## A table of point defects in crystals that contain arsenic with their maximum shift of a host atom, defect formation energy and outward shift of the neighbours

The table below listed the maximum shift of a host atom, defect formation energy and outward shift of the neighbours of 13 point defects in crystals that contain arsenic, all calculated with MACE-MPA-0 in MACE.

\begin{tabular}{lrrrrr}
\hline
crystal & crystal structure & defect & max. shift of a host atom (Å) & defect formation energy (eV) & mean outward shift of neighbours (Å) \\
\hline
Al3Sb2As & Imm2 & As-on-Sb antisite, cell of 30 atoms & 0.2 & -0.6 & -0.150 \\
Ga2InAs3 & Pmm2 & Ga-on-In antisite, cell of 24 atoms & 0.1 & -0.2 & -0.125 \\
Ga6Sb3AsP2 & Pm & Ga-on-P antisite (site 1 of 2), cell of 24 atoms & 0.2 & 1.2 & 0.044 \\
GaIn4SbAs4 & R3m & As-on-In antisite (site 2 of 4), cell of 30 atoms & 0.1 & 1.4 & -0.041 \\
Ga6AsN5 & P3m1 & N vacancy (site 2 of 5), cell of 35 atoms & 0.9 & 1.9 & -0.225 \\
In2CdSiAs4 & I-42m & As vacancy, cell of 31 atoms & 0.6 & 2.0 & -0.452 \\
In5As3P2 & Imm2 & In vacancy (next to 4 As), cell of 29 atoms & 0.3 & 2.1 & -0.310 \\
LaAs & rock salt & As vacancy, cell of 53 atoms & 0.2 & 2.7 & 0.160 \\
Al4AsP3 & Amm2 & Al-on-As antisite, cell of 32 atoms & 0.1 & 2.7 & 0.077 \\
TaNb7As2P6 & Cm & As vacancy (next to 6 Nb), cell of 31 atoms & 0.1 & 2.8 & 0.009 \\
In6As5P & P3m1 & In vacancy (site 1 of 6), cell of 35 atoms & 0.4 & 2.9 & -0.141 \\
Al5GaAs4P2 & Cm & Al vacancy (site 2 of 3), cell of 35 atoms & 0.3 & 3.3 & -0.169 \\
Al2AsP & R3m & Al vacancy (next to 1 As and 3 P), −1\% biaxial strain in the (0001) plane, cell of 27 atoms & 0.4 & 3.7 & -0.176 \\
\hline
\end{tabular}

As a rule, though not without exceptions, the crystals with the larger maximum shift of a host atom were those with the smaller outward shift of the neighbours. For the As vacancy in LaAs compared with the Ga-on-In antisite in Ga2InAs3, the tendency was reversed. The maximum shift of a host atom was 0.2 Å against 0.1 Å, while the outward shift of the neighbours was 0.160 Å against -0.125 Å, so the As vacancy in LaAs had the larger maximum shift of a host atom and still the larger outward shift of the neighbours.